Here we collect calculated values of the mean nearest-neighbour distance and formation energy for 18 crystals that contain bromine. Every value comes from PBE calculations run in Quantum ESPRESSO 7.5.

| crystal | mean nearest-neighbour distance (Å) | formation energy (eV/atom) |
|---|---|---|
| Au4BrN3Cl2 (C2) | 2.1630 | 0.81 |
| Cd3Br3ClF2 (Fmm2) | 2.4194 | −1.30 |
| LiCuIBr (R3m) | 2.5486 | −0.82 |
| Mg2PBr (P3m1) | 2.5869 | −0.99 |
| Hg2PBr (R3m) | 2.6014 | −0.13 |
| Nb4PBr (P4mm) | 2.7169 | −0.35 |
| K2FeCuBr6 (P4/mmm) | 2.7757 | −0.99 |
| CsMgBr3 (P6_3/mmc) | 2.9394 | −1.76 |
| BaPbAsBr (Pmm2) | 2.9817 | −0.87 |
| KPb2Br5 (I4/mcm) | 3.0548 | −1.23 |
| La2Te2BrCl (P2_1/c) | 3.1465 | −1.90 |
| Pb2SbBr (P4/mmm) | 3.1793 | −0.28 |
| Cs2SnPbBr6 (P4/mmm) | 3.2095 | −1.36 |
| RbSnIBr2 (P4/mmm) | 3.2133 | −1.19 |
| CsTlBrCl (P4mm) | 3.2189 | −1.48 |
| K3BrCl2 (P-6m2) | 3.2301 | −1.91 |
| SrIBr (P4/nmm) | 3.3373 | −2.01 |
| KTlBr2 (P-3m1) | 3.3587 | −1.38 |

The formation energy ranges from −2.01 eV/atom for SrIBr up to 0.81 eV/atom for Au4BrN3Cl2. The mean nearest-neighbour distance and the formation energy tend to move in opposite directions: a larger mean nearest-neighbour distance mostly goes with a lower formation energy. The trend does not hold for Pb2SbBr and Cd3Br3ClF2. Although the mean nearest-neighbour distance of Pb2SbBr is larger (3.1793 Å against 2.4194 Å), its formation energy of −0.28 eV/atom is higher than the −1.30 eV/atom of Cd3Br3ClF2. The tendency fails too for RbSnIBr2 relative to CsMgBr3. The mean nearest-neighbour distance of RbSnIBr2 is larger (3.2133 Å and 2.9394 Å respectively), but its formation energy is higher (−1.19 eV/atom and −1.76 eV/atom respectively). Although Pb2SbBr and CsTlBrCl are almost matched in mean nearest-neighbour distance (3.1793 Å versus 3.2189 Å), they are well apart in formation energy (−0.28 eV/atom versus −1.48 eV/atom).